### Table of density of states near the Fermi level and substitution energy for indium-doped crystals

The following table contains the calculated density of states near the Fermi level and substitution energy for 15 indium-doped crystals. All values were obtained with r2SCAN in the unnamed code.

```
crystal     crystal structure                                                              defect  DOS within 0.4 eV of the Fermi level (states/eV per atom)  substitution energy (eV)
Ti2SiGe                  Pmmm                                          In-doped, cell of 32 atoms                                                      0.582                       1.0
MgGa3Ni4                 R-3m                                          In-doped, cell of 32 atoms                                                      0.472                       0.8
ThCoSn                  P-62m                                          In-doped, cell of 27 atoms                                                      0.458                       0.3
Hf2Ge                  I4/mcm                                          In-doped, cell of 24 atoms                                                      0.452                       2.0
ZrTiSi2                Pmc2_1                                          In-doped, cell of 32 atoms                                                      0.372                       2.1
Li2Ga4PtRh               R-3m  In-doped, +2% biaxial strain in the (0001) plane, cell of 32 atoms                                                      0.318                       0.2
Ta3NbO8                P4/mmm                                          In-doped, cell of 48 atoms                                                      0.312                      -0.3
LaIrGe3                  I4mm                                          In-doped, cell of 25 atoms                                                      0.307                       0.6
MnAl12                   Im-3                                          In-doped, cell of 26 atoms                                                      0.288                       0.7
LiAg2Sn               Heusler                                          In-doped, cell of 32 atoms                                                      0.234                      -0.2
WSiGe                    Amm2                                          In-doped, cell of 24 atoms                                                      0.208                       1.1
NaLiSn4As4               P2/m                                          In-doped, cell of 30 atoms                                                      0.206                       0.0
Li7Sn2                   Cmmm                                          In-doped, cell of 36 atoms                                                      0.188                       0.9
CoPtO2                   R-3m                                          In-doped, cell of 28 atoms                                                      0.158                       0.8
Si3GeSn                   R3m                                          In-doped, cell of 30 atoms                                                      0.078                       0.4
```

Among these crystals, the substitution energy reached its maximum of 2.1 eV for In-doped ZrTiSi2 and its minimum of -0.3 eV for In-doped Ta3NbO8. A comparison of the density of states near the Fermi level with the substitution energy revealed no systematic connection for these crystals.